Volume per atom and density of crystals of two elements

Below are the volume per atom and density of 12 crystals of two elements. The values come from BLYP+D3(BJ) calculations done in VASP, not from measurement. The mean atomic mass is not a result of the calculations. It follows directly from the formula.

| crystal | structure | mean atomic mass (u) | volume per atom (Å³) | density (g/cm³) |
|---|---|---|---|---|
| TiC | WC type | 29.94 | 10.44 | 4.8 |
| In2Au | antifluorite | 142.20 | 24.60 | 9.6 |
| ScTe | P6_3/mmc | 86.28 | 24.28 | 5.9 |
| VO2 | rutile | 27.65 | 9.87 | 4.7 |
| MoS2 | P6_3/mmc | 53.36 | 17.28 | 5.1 |
| Al2O3 | Amm2 | 20.39 | 10.27 | 3.3 |
| TiSe | P4/nmm | 63.42 | 20.62 | 5.1 |
| GaP | zinc blende | 50.35 | 20.29 | 4.1 |
| Al2O3 | P-3m1 | 20.39 | 11.21 | 3.0 |
| Tc3Mo | Cu3Au type | 96.74 | 14.59 | 11.0 |
| MoTe2 | P6_3/mmc | 117.05 | 24.47 | 7.9 |
| InPd | CsCl type | 110.62 | 17.48 | 10.5 |

Of all entries, In2Au has the largest volume per atom (24.60 Å³), while VO2 has the smallest (9.87 Å³). In most cases, the crystal with the larger volume per atom also has the higher mean atomic mass. Compare GaP and Tc3Mo: GaP has a larger volume per atom, 20.29 Å³ against 14.59 Å³, and still its mean atomic mass of 50.35 u is lower than the 96.74 u of Tc3Mo. In2Au and ScTe have nearly the same volume per atom (24.60 Å³ and 24.28 Å³), but clearly different mean atomic mass: 142.20 u against 86.28 u.